### Calculated band gap, mean nearest-neighbour distance and ionisation energy for films that contain tellurium

The numbers below are calculated, not measured: band gap, mean nearest-neighbour distance and ionisation energy for 14 films that contain tellurium, obtained with r2SCAN in the unnamed code.

```
crystal	crystal structure	film	band gap (eV)	mean nearest-neighbour distance (Å)	ionisation energy (eV)
Zn2BeTeSe2(11-20)	P3m1	8.0 Å	2.6	2.328	5.877
AuSbTe(110)	C2/c	4.2 Å	0.9	2.696	4.745
Ag2HgSiTe4(100)	I-42m	12.6 Å	1.1	2.606	5.605
ZnBe3Te2S2(11-20)	R3m	7.7 Å	2.6	2.206	5.743
HgTe(110)	zinc blende	11.5 Å	0.6	2.798	5.055
Mg2TeSe(11-20)	–	8 Å, Te at the surface	3.3	2.597	6.340
Hg3TeS2(11-20)	P3m1	6.6 Å	1.1	2.562	5.526
Zn2CdHg2Te5(010)	Imm2	6.7 Å	1.3	2.706	5.161
Sn2Te5(100)	C2/m	11.7 Å	1.0	2.862	4.844
TlAgTe(010)	Pnma	9.7 Å	1.2	2.895	4.656
CdTe(10-10)	wurtzite	8.1 Å	1.8	2.767	5.559
ZnHg2Te3(010)	Imm2	6.7 Å	1.3	2.701	5.197
MgHgTe2(11-20)	R3m	9.2 Å	1.6	2.762	5.611
Hg2Pb3Te5(11-20)	–	11 Å, Hg at the surface	0.6	3.021	5.015
```

Ionisation energy and band gap broadly move in the same direction in this set: a higher ionisation energy tends to come with a larger band gap. Compare HgTe(110) with TlAgTe(010). Although HgTe(110) has the higher ionisation energy, 5.055 eV against 4.656 eV, its band gap of 0.6 eV is smaller than that of TlAgTe(010), 1.2 eV. The mean band gap is 1.1 eV for the 7 crystals that contain mercury and 1.9 eV for all the others.